Here are 15 point defects in crystals that contain tungsten with their maximum gap near the Fermi level, outward shift of the neighbours and maximum shift of a host atom. The values come from GFN1-xTB calculations run in tblite.

```
crystal	crystal structure	defect	max. gap near the Fermi level (eV)	mean outward shift of neighbours (Å)	max. shift of a host atom (Å)
WMoSe4	P-6m2	Mo-on-W antisite, +0.75% biaxial strain in the (0001) plane, cell of 24 atoms	1.136	0.030	0.03
W3MoSe4S4	Pm	Se-on-W antisite (site 1 of 3), cell of 24 atoms	0.332	0.023	0.15
W2SeS3	P3m1	Se-on-S antisite (site 2 of 3), cell of 24 atoms	1.523	0.017	0.02
WMoS4	P-3m1	S-on-Mo antisite, cell of 48 atoms	0.350	-0.039	0.15
W4Se3S5	Pm	S vacancy (site 2 of 5), cell of 23 atoms	0.215	-0.058	0.08
WSe2	P6_3/mmc	Se vacancy, −4.5% biaxial strain in the (0001) plane, cell of 23 atoms	0.245	-0.059	0.09
WS2	P6_3/mmc	S vacancy, +2% biaxial strain in the (0001) plane, cell of 23 atoms	0.237	-0.059	0.07
W3MoS8	Imm2	S vacancy (site 1 of 4), cell of 23 atoms	0.280	-0.060	0.07
WSeS	P-6m2	Se vacancy, cell of 23 atoms	0.367	-0.073	0.10
W2Se3S	P3m1	Se vacancy (site 3 of 3), cell of 23 atoms	0.297	-0.076	0.10
W2MoSe2S4	Cm	S vacancy (site 1 of 4), cell of 26 atoms	0.889	-0.081	0.14
W2MoSeS5	–	S vacancy (site 3 of 5), sheet, cell of 26 atoms	1.131	-0.090	0.17
WMoSeS3	P3m1	S vacancy (site 2 of 3), cell of 23 atoms	0.569	-0.093	0.15
W3MoSe6S2	P3m1	Se vacancy (site 3 of 6), cell of 35 atoms	0.414	-0.144	0.18
W2Mo2TeSe7	P3m1	Se vacancy (site 5 of 7), cell of 35 atoms	0.421	-0.163	0.20
```

The largest maximum gap near the Fermi level belongs to the Se-on-S antisite in W2SeS3 (1.523 eV), the smallest to the S vacancy in W4Se3S5 (0.215 eV). Maximum gap near the Fermi level and maximum shift of a host atom don't follow each other in any obvious way here.